### Maximum zone-centre phonon frequency without LO shift, minimum direct gap and electronic permittivity calculated for crystals of space group P4/mbm that contain fluorine

The 6 crystals of space group P4/mbm that contain fluorine in the table below were treated with PBE in VASP 6.6.1, and their calculated maximum zone-centre phonon frequency without LO shift, minimum direct gap and electronic permittivity are listed.

```
crystal,"max. phonon at Γ, no LO shift (cm⁻¹)",minimum direct gap (eV),electronic relative permittivity
RbAlF4,643.26,7.01,2.04
RbScF4,572.49,6.05,2.19
RbBF4,1297.97,6.01,2.32
Rb2BrF,208.01,3.59,2.40
K3TiF7,613.56,3.19,2.16
RbTlF4,481.52,2.76,2.45
```

Values of the minimum direct gap range from 2.76 eV for RbTlF4 to 7.01 eV for RbAlF4. In general, the electronic permittivity tends to be lower where the minimum direct gap is larger. This tendency is not without exceptions. RbBF4 has a larger minimum direct gap than K3TiF7 (6.01 eV against 3.19 eV), yet its electronic permittivity is higher (2.32 against 2.16).